Density of states near the Fermi level and substitution energy calculated for point defects in crystals that contain selenium

The following table reports calculated density of states near the Fermi level and substitution energy for 12 point defects in crystals that contain selenium, obtained with r2SCAN in VASP 6.6.1.

```
crystal,crystal structure,defect,DOS within 0.4 eV of the Fermi level (states/eV per atom),substitution energy (eV)
TaSn3Se8,–,"Nb-doped, sheet, cell of 24 atoms",0.282,-1.6
KNi2Se2,I4/mmm,"Al-doped, cell of 25 atoms",0.912,-1.1
CuPSe,Pnma,"Zn-doped, cell of 24 atoms",0.186,-0.4
In2TeSe,R-3m,"S-doped, cell of 28 atoms",0.460,0.1
PdSe2,Pa-3,"Ni-doped, cell of 24 atoms",0.571,0.2
Ti5Se4,I4/m,"Hf-doped, cell of 27 atoms",0.733,0.3
InAgSe2,R-3m,"Pb-doped, cell of 28 atoms",0.359,0.4
Cu3SbSe4,Pmn2_1,"Te-doped, cell of 32 atoms",0.352,0.4
Nb3Se4,P6_3/m,"Br-doped, cell of 42 atoms",0.392,0.9
Cu3AsSe4,I-42m,"Sb-doped, cell of 32 atoms",0.363,0.9
Hf3Te2Se2S2,–,"As-doped, sheet, cell of 27 atoms",0.100,0.9
MgCu3Se2S2,P3m1,"Bi-doped, cell of 32 atoms",0.579,2.6
```

With a density of states near the Fermi level of 0.912 states/eV per atom, Al-doped KNi2Se2 stands at the upper end of the range, while As-doped Hf3Te2Se2S2, at 0.100 states/eV per atom, marks the lower end. The substitution energy does not follow the density of states near the Fermi level in any clear way across the table. A comparison of Ni-doped PdSe2 and Bi-doped MgCu3Se2S2 reveals a clear difference in substitution energy (0.2 eV and 2.6 eV) despite nearly equal values of the density of states near the Fermi level (0.571 states/eV per atom and 0.579 states/eV per atom). Defect energies are reported for neutral defects, taking the pure elements as the source and sink of exchanged atoms.